The table lists the volume per atom and density of 14 crystals of the CsCl type, calculated with PBEsol+D3 in GPAW. Mean atomic mass follows from the formula alone and is not a result of the calculations.

```
crystal  volume per atom (Å³)  density (g/cm³)  mean atomic mass (u)
TlI                      35.1              7.8                   166
TiAu                     16.3             12.5                   122
AlAu                     15.7             11.8                   112
AlPt                     14.0             13.2                   111
AlIr                     13.1             13.9                   110
InRh                     15.9             11.4                   109
NbRu                     15.1             10.7                    97
MnRh                     13.1             10.0                    79
TiRh                     14.1              8.9                    75
AlRh                     12.9              8.4                    65
RuSi                     12.1              8.8                    65
AlRu                     12.9              8.2                    64
TiNi                     12.8              6.9                    53
TiAl                     15.3              4.1                    37
```

For most crystals, the higher the mean atomic mass, the larger the volume per atom. Compare AlIr and TiAl. With 110 u, the mean atomic mass of AlIr is higher than the 37 u of TiAl, yet its volume per atom, 13.1 Å³, is smaller than 15.3 Å³.